**Calculated volume per atom and formation energy, crystals of space group F-43m**

14 crystals of space group F-43m, each with its volume per atom and formation energy. The numbers come from my SevenNet-l3i5 calculations in SevenNet.

| crystal | volume per atom (Å³) | formation energy (eV/atom) |
|---|---|---|
| Li6AsClO5 | 11.92 | −1.871 |
| BaCaAlRuO6 | 12.05 | −2.226 |
| NaLaHfTiO6 | 12.85 | −3.088 |
| KLiTaNbO6 | 12.89 | −2.492 |
| BaLiPrTeO6 | 13.12 | −2.202 |
| TiCu2Au | 14.67 | −0.211 |
| Cu8SeSO2 | 16.85 | −0.124 |
| SrScIr4 | 18.16 | −0.473 |
| SiGeO4 | 19.15 | −2.141 |
| CaLiAlAg | 20.07 | −0.218 |
| MgZnAgSn | 20.31 | −0.033 |
| MoSBr | 21.46 | −0.831 |
| CaMg4Sc | 25.95 | −0.015 |
| CaNdMg4 | 27.76 | −0.111 |

Crystals with a higher formation energy mostly have a larger volume per atom too. Cu8SeSO2 and MoSBr go against this. Cu8SeSO2 has the higher formation energy (−0.124 eV/atom against −0.831 eV/atom), yet its volume per atom is smaller: 16.85 Å³ against 21.46 Å³. I also find Li6AsClO5 and KLiTaNbO6 out of line. With −1.871 eV/atom for Li6AsClO5 and −2.492 eV/atom for KLiTaNbO6, Li6AsClO5 has the higher formation energy. Its volume per atom, 11.92 Å³, is still smaller than that of KLiTaNbO6, 12.89 Å³. Mean formation energy: −2.021 eV/atom for the 7 crystals that contain oxygen, −0.270 eV/atom for the rest.